Listed here are 12 crystals of space group P4/mmm that contain cobalt together with their mean nearest-neighbour distance and density. The calculations used PBE as implemented in GPAW. The mean atomic mass follows directly from each formula and is not a result of the calculations.

<table>
<tr><th>crystal</th><th>mean nearest-neighbour distance (Å)</th><th>mean atomic mass (u)</th><th>density (g/cm³)</th></tr>
<tr><td>Nb3Co12W</td><td>2.5408</td><td>73</td><td>10.2</td></tr>
<tr><td>TaNb3Co12</td><td>2.5686</td><td>73</td><td>10.1</td></tr>
<tr><td>Al2CoIr</td><td>2.5255</td><td>76</td><td>9.9</td></tr>
<tr><td>Y2In8Co</td><td>3.0064</td><td>105</td><td>7.4</td></tr>
<tr><td>Y2Ga8Co</td><td>2.7642</td><td>72</td><td>6.6</td></tr>
<tr><td>ScGa5Co</td><td>2.5792</td><td>65</td><td>6.6</td></tr>
<tr><td>CoNiSi2Ge2</td><td>2.3857</td><td>53</td><td>6.2</td></tr>
<tr><td>Al2CoNi</td><td>2.4880</td><td>43</td><td>6.0</td></tr>
<tr><td>MnAl2Co</td><td>2.5130</td><td>42</td><td>5.7</td></tr>
<tr><td>SrCoTeO2</td><td>2.3669</td><td>61</td><td>5.6</td></tr>
<tr><td>SrCoSeO2</td><td>2.2676</td><td>52</td><td>5.4</td></tr>
<tr><td>SrCoSO2</td><td>2.2115</td><td>42</td><td>4.8</td></tr>
</table>

At the top of the range in density stands Nb3Co12W with 10.2 g/cm³. At the bottom stands SrCoSO2 with 4.8 g/cm³. As a rule, the entries with a higher mean atomic mass are also those with a higher density.

Y2In8Co and Nb3Co12W go against this: Y2In8Co has the higher mean atomic mass of the two (105 u against 73 u), yet its density is lower, 7.4 g/cm³ against 10.2 g/cm³. Although the atoms of Y2In8Co are heavier than those of Nb3Co12W, each takes up 23.432 Å³ against 11.906 Å³. Since density is mean atomic mass divided by volume per atom, this larger volume makes Y2In8Co the less dense crystal. Averaged over the 3 crystals that contain strontium, the density is 5.3 g/cm³. The remaining crystals average 7.6 g/cm³.

Such calculations leave open whether all of these crystals can be made, since some exist only on paper.